## A comparison of formation energy, bulk modulus and elastic constant C44 across crystals of space group Pa-3

The table below collects the formation energy, bulk modulus and elastic constant C44 of 11 crystals of space group Pa-3, all of which were calculated with PBEsol in VASP.

| crystal | formation energy (eV/atom) | bulk modulus (GPa) | C44 (GPa) |
|---|---|---|---|
| FeS2 | -0.71 | 182.7 | 124 |
| PtP2 | -0.78 | 196.8 | 100 |
| NiP2 | -0.48 | 165.2 | 77 |
| PtAs2 | -0.55 | 156.6 | 74 |
| PdP2 | -0.49 | 161.1 | 72 |
| PtSb2 | -0.50 | 121.4 | 49 |
| PtSe2 | -0.24 | 130.7 | 38 |
| PdTe2 | -0.34 | 92.5 | 28 |
| InAs | -0.11 | 55.1 | 27 |
| AuSb2 | -0.10 | 87.3 | 24 |
| CdSe2 | -0.32 | 58.6 | 21 |

Of all the crystals listed, AuSb2 shows the highest formation energy (-0.10 eV/atom), while the lowest formation energy belongs to PtP2 (-0.78 eV/atom). In most cases, a crystal whose formation energy is higher than that of another has the lower elastic constant C44 of the two, though some pairs depart from this pattern.

An exception can be seen in NiP2 compared with PtSb2, since NiP2 has a higher formation energy (-0.48 eV/atom as opposed to -0.50 eV/atom) but a higher elastic constant C44 (77 GPa as opposed to 49 GPa). Another case runs against the trend. Although the formation energy of InAs is higher than that of CdSe2 (-0.11 eV/atom versus -0.32 eV/atom), the elastic constant C44 of InAs is higher, at 27 GPa compared with 21 GPa. Taken as a group, the 3 crystals that contain phosphorus show a mean formation energy of -0.58 eV/atom, compared with -0.36 eV/atom for the others.